Using GPAW with PBE0@PBE, minimum direct gaps were computed for 7 crystals of space group Fd-3m, and these values make up the table below. Structural relaxation was not part of these runs: it had been done before with PBE. The mean atomic mass is not a calculated result: it follows directly from the formula.

| crystal | minimum direct gap (eV) | mean atomic mass (u) |
|---|---|---|
| Si3N4 | 5.4 | 20.04 |
| LiRhO2 | 4.0 | 35.46 |
| Ge3N4 | 3.9 | 39.13 |
| NaRhO2 | 3.9 | 39.47 |
| Sn3N4 | 1.9 | 58.88 |
| SnS2 | 2.8 | 60.94 |
| HfS2 | 2.2 | 80.87 |

Of all entries, Si3N4 shows the largest minimum direct gap (5.4 eV), while Sn3N4 shows the smallest (1.9 eV). Next, set minimum direct gap against mean atomic mass. On the whole, the crystals with a larger minimum direct gap are those with a lower mean atomic mass. SnS2 runs against this trend. Its minimum direct gap is larger than that of Sn3N4 (2.8 eV against 1.9 eV), yet its mean atomic mass is higher (60.94 u against 58.88 u). Along Si3N4 5.4 eV, Ge3N4 3.9 eV, Sn3N4 1.9 eV, where one element moves down its group, the minimum direct gap goes down with each step.